Table of band gaps for crystals that contain hafnium

Calculations with LAK in VASP gave the band gaps of 8 crystals that contain hafnium, which are listed in the table. The structures used here had first been relaxed with PBE. No calculation was needed for the mean atomic mass, which followed from the formula.

| crystal | structure | mean atomic mass (u) | band gap (eV) |
|---|---|---|---|
| ZrHfPb2O6 | R3m | 78 | 3.660 |
| HfTiVN3 | Imm2 | 53 | 0.000 |
| HfVO4 | I-4m2 | 49 | 0.000 |
| HfNbSi4 | Amm2 | 64 | 0.000 |
| HfO2 | Pca2_1 | 70 | 5.048 |
| Zr3Hf3Ti2O16 | C2 | 48 | 3.881 |
| MgHf2O5 | Cmcm | 58 | 5.385 |
| HfTiBN | R3m | 63 | 0.000 |

Across these crystals, the band gap and the mean atomic mass varied without any clear relation to each other. Some of the crystals listed here exist only on paper. The calculations did not establish whether each of them can be made.